## On the band gaps of crystals of space group R3

The table lists the band gaps of 9 crystals of space group R3, calculated with TPSS in VASP 6.6.1. Before these calculations, the crystal structures were relaxed with r2SCAN. The mean atomic mass was not a calculated result but followed from the formula.

| crystal | band gap (eV) | mean atomic mass (u) |
|---|---|---|
| ScAlIn2O6 | 2.705 | 40 |
| Li2ZrSO6 | 3.117 | 23 |
| Pd4SeS7 | 0.000 | 61 |
| Li2ZrWO6 | 3.312 | 38 |
| Li2ZrTeO6 | 3.359 | 33 |
| Cu3Au2PdSn6 | 0.000 | 117 |
| Li2ZrSeO6 | 2.474 | 28 |
| Pd4Se5S3 | 0.000 | 76 |
| Ni4Si3Ge | 0.000 | 49 |

The series Li2ZrSO6 3.117 eV, Li2ZrSeO6 2.474 eV, Li2ZrTeO6 3.359 eV differed in one element only, taken down a group, but the band gap showed no steady trend. A higher mean atomic mass tended to go with a smaller band gap.

A counterexample was Li2ZrWO6 compared with Li2ZrSeO6. Its mean atomic mass of 38 u exceeded the 28 u of Li2ZrSeO6, but its band gap of 3.312 eV was larger than the 2.474 eV of Li2ZrSeO6. Across the table, the 5 crystals that contain oxygen had a mean band gap of 2.993 eV, and the others one of 0.000 eV.